We calculated the density and mean nearest-neighbour distance of 17 crystals that contain selenium with CHGNet 0.3.0+D3(BJ), using the chgnet package. The results are collected in the table. Unlike the other columns, the mean atomic mass is taken from the formula, not from the calculations.

| crystal | density (g/cm³) | mean nearest-neighbour distance (Å) | mean atomic mass (u) |
|---|---|---|---|
| WTeSe (P6_3mc) | 9.7 | 2.614 | 130.1 |
| WSe2 (P6_3/mmc) | 9.4 | 2.541 | 113.9 |
| W4Se5S3 (Cm) | 8.9 | 2.464 | 102.2 |
| WSeS (P6_3mc) | 8.8 | 2.455 | 98.3 |
| WMoSe2S2 (R3m) | 7.5 | 2.453 | 83.6 |
| MoSe2 (R3m) | 7.1 | 2.534 | 84.6 |
| HfSnSe4 (P-3m1) | 7.0 | 2.693 | 102.2 |
| SnSe2 (P6_3mc) | 6.2 | 2.728 | 92.2 |
| ZnSeO4 (P2/c) | 5.6 | 1.806 | 34.7 |
| InSe (R3m) | 5.5 | 2.663 | 96.9 |
| GaIn3Se4 (Cm) | 5.5 | 2.567 | 91.3 |
| GaInSe2 (Pm) | 5.5 | 2.477 | 85.6 |
| ZnSe (zinc blende) | 5.3 | 2.451 | 72.2 |
| Ga2Se3 (P6_122) | 5.2 | 2.414 | 75.3 |
| Ga4Se3S (P3m1) | 4.9 | 2.421 | 68.5 |
| Ga2SeS (P-3m1) | 4.7 | 2.402 | 62.6 |
| Al2SeS (P-6m2) | 3.2 | 2.377 | 41.2 |

There is a tendency for the density to be higher when the mean atomic mass is higher. Compare InSe with WMoSe2S2. The mean atomic mass of InSe is higher (96.9 u against 83.6 u), while its density is lower (5.5 g/cm³ against 7.5 g/cm³), contrary to the tendency. InSe is less dense than WMoSe2S2 even though its atoms are heavier. The reason is that they take up more room, with a volume per atom of 29.11 Å³ against 18.63 Å³, and density is the mean atomic mass divided by the volume per atom.